**Calculated formation energy and net spin moment per atom of crystals of three elements**

For 18 crystals of three elements we calculated the formation energy and net spin moment per atom with PBE+U, running VASP 6.6.1, and the results are summarised below.

```
crystal              formation energy (eV/atom)  net moment per atom (μB)
EuGa4Pt4 (P6_3/mmc)                      −0.653                     0.792
VPd2O4 (P4_2/mbc)                        −1.189                     0.000
Li2Eu2Hg (P4/mbm)                        −0.138                     0.000
CaEuGe (Pnma)                            −0.614                     0.000
YCoF6 (P4_2/mcm)                         −3.277                     0.500
Li2Fe2O3 (P4_32_12)                      −1.724                     0.000
Fe3B2O6 (Pnnm)                           −2.154                     0.000
Eu3Si3Ge2 (P-62c)                        −0.420                     2.649
Eu3Ga2P4 (C2/c)                          −0.890                     2.333
EuIr2C2 (Fddd)                            0.168                     1.423
GdRhSb2 (P4/nmm)                         −0.769                     0.000
Gd3In2As4 (Pnnm)                         −0.851                     0.000
NaMn2O4 (Pnma)                           −1.987                     1.000
MgMn2O4 (Fddd)                           −2.349                     0.000
Rb3VF6 (I4/mmm)                          −3.141                     0.000
FePO4 (P2_1/c)                           −2.340                     0.000
Mn7HgO12 (R-3)                           −1.797                     1.350
NaCr7O12 (Im-3)                          −2.096                     0.950
```

Across these crystals, the formation energy shows no clear trend with the net spin moment per atom. At the top end, EuIr2C2 reaches a formation energy of 0.168 eV/atom, and at the bottom end YCoF6 has −3.277 eV/atom.